## Mean nearest-neighbour distance and elastic constant C12 of selected crystals that contain copper

For 9 crystals that contain copper, the mean nearest-neighbour distance and elastic constant C12 given below were computed with the unnamed code at the r2SCAN level.

| crystal | structure | mean nearest-neighbour distance (Å) | C12 (GPa) |
|---|---|---|---|
| LiCuIBr | P3m1 | 2.531 | 25 |
| Cu2HgSiTe4 | I-42m | 2.596 | 43 |
| Cu4GeTe5 | R-3m | 2.751 | 50 |
| AlCuSe2 | I-42d | 2.408 | 57 |
| Cu2ZnSnS4 | I-42m | 2.320 | 66 |
| InCu2Sb | P-6m2 | 2.598 | 84 |
| Al6CuW | P4/mmm | 2.705 | 122 |
| Cu2AgRh | P3m1 | 2.576 | 142 |
| GaCoCuRu | P4mm | 2.495 | 179 |

The elastic constant C12 and the mean nearest-neighbour distance do not appear to be correlated in any systematic way for these crystals. The largest mean nearest-neighbour distance in the table, 2.751 Å, belongs to Cu4GeTe5, and the smallest, 2.320 Å, to Cu2ZnSnS4.